# Crystals that contain iron: maximum atomic spin moments

VASP calculations at the SCAN level were carried out for 12 crystals that contain iron, and the resulting maximum atomic spin moments are tabulated below. The crystal structures were relaxed beforehand with r2SCAN. The column of mean atomic masses is taken from the formulas and does not stem from the calculations.

| crystal | mean atomic mass (u) | max. spin moment of an atom (μB) |
|---|---|---|
| Mg3FeSi2O8 (Pmc2_1) | 22 | 3.66 |
| Fe12CoNiPt2 (I4/mmm) | 74 | 3.00 |
| ZrFe6Ge6 (P6/mmm) | 66 | 2.48 |
| TaVFe2O8 (Amm2) | 39 | 4.15 |
| Ti2FeNiO6 (R3) | 31 | 3.68 |
| V4FeS8 (F-43m) | 40 | 3.43 |
| Nb2FeCo3 (P6_3/mmc) | 70 | 2.69 |
| BaTiFe2O6 (R3) | 39 | 3.96 |
| FeCoNi6B4 (Amm2) | 43 | 2.76 |
| Fe6NiPt (P4/mmm) | 74 | 3.02 |
| MnFeH2O4 (Pmc2_1) | 22 | 4.00 |
| YFe3 (R-3m) | 64 | 2.58 |

The largest maximum atomic spin moment in the table is found for TaVFe2O8 (4.15 μB), the smallest for ZrFe6Ge6 (2.48 μB). Crystals with a higher mean atomic mass tend to have a smaller maximum atomic spin moment. Against this trend, the maximum atomic spin moment of Fe6NiPt (3.02 μB) is larger than that of YFe3 (2.58 μB), even though the mean atomic mass of Fe6NiPt (74 u) is higher than that of YFe3 (64 u).